Listed below are 6 crystals of space group R32 that contain tellurium together with their formation energy, volume per atom and density, as obtained from calculations with PET-OMat-S in UPET. Unlike the other columns, the mean atomic mass is derived from the formula alone and not from the calculations.

| crystal | formation energy (eV/atom) | volume per atom (Å³) | mean atomic mass (u) | density (g/cm³) |
|---|---|---|---|---|
| Pd6Te5Se | -0.35 | 21.500 | 113 | 8.7 |
| Pd6TeSe5 | -0.27 | 19.310 | 97 | 8.3 |
| Mn2FeTe3 | -0.03 | 21.595 | 91 | 7.0 |
| In7Te10 | -0.33 | 39.143 | 122 | 5.2 |
| Ga7Te10 | -0.34 | 33.608 | 104 | 5.1 |
| Al7Te10 | -0.44 | 34.152 | 86 | 4.2 |

The crystals Pd6Te5Se and Al7Te10 mark the two ends of the range in density, with 8.7 g/cm³ and 4.2 g/cm³, respectively. The volume per atom and the density show a broad tendency to run in opposite directions. Crystals with a larger volume per atom mostly have a lower density. Against this tendency, Pd6Te5Se has a larger volume per atom than Pd6TeSe5 (21.500 Å³ and 19.310 Å³) but a higher density (8.7 g/cm³ and 8.3 g/cm³). The comparison between Pd6Te5Se and Pd6TeSe5 shows that volume per atom alone does not determine density. The atoms of Pd6Te5Se are heavier on average, at 113 u as opposed to 97 u, and this is why Pd6Te5Se is the denser crystal despite its larger volume per atom. The sequence Al7Te10 4.2 g/cm³, Ga7Te10 5.1 g/cm³, In7Te10 5.2 g/cm³ follows one element down its group while the other elements stay the same. Over this sequence the density goes up at each step.